**Zirconium vacancies: defect formation energy and outward shift of the neighbours**

Each row is one of 10 zirconium vacancies. The columns hold defect formation energy and outward shift of the neighbours. The values come from r2SCAN calculations run in the unnamed code.

| crystal | crystal structure | defect | defect formation energy (eV) | mean outward shift of neighbours (Å) |
|---|---|---|---|---|
| ScZrAgSe4 | Imma | Zr vacancy, cell of 27 atoms | 7.662 | 0.02 |
| Zr4CN3 | C2/m | Zr vacancy (next to 2 C and 4 N), cell of 31 atoms | 5.753 | 0.10 |
| Zr2TaGe2 | P4/mbm | Zr vacancy, cell of 39 atoms | 4.152 | -0.09 |
| ZrTiSi2 | Pmc2_1 | Zr vacancy, cell of 31 atoms | 3.770 | -0.11 |
| ZrTi2N3 | I4/mmm | Zr vacancy, cell of 29 atoms | 3.066 | 0.08 |
| ZrN | I4/mmm | Zr vacancy, +1.6% biaxial strain in the (001) plane, cell of 31 atoms | 2.981 | 0.08 |
| ZrH | P4_2/mmc | Zr vacancy, cell of 31 atoms | 2.907 | -0.10 |
| ZrAg | P4/nmm | Zr vacancy, cell of 31 atoms | 2.845 | -0.08 |
| Zr3HfN4 | C2/m | Zr vacancy (site 1 of 3), cell of 31 atoms | 2.271 | 0.09 |
| Zr2Sb | I4/mmm | Zr vacancy (5-fold site), cell of 29 atoms | 2.128 | -0.06 |

The outward shift of the neighbours ranges from -0.11 Å for the Zr vacancy in ZrTiSi2 to 0.10 Å for the Zr vacancy in Zr4CN3. The defect formation energy does not follow the outward shift of the neighbours in any clear way here. The 4 crystals that contain nitrogen have a mean outward shift of the neighbours of 0.09 Å. The others have a mean of -0.07 Å. The defects carry no charge. Atoms added or removed are taken from or given to the pure elements.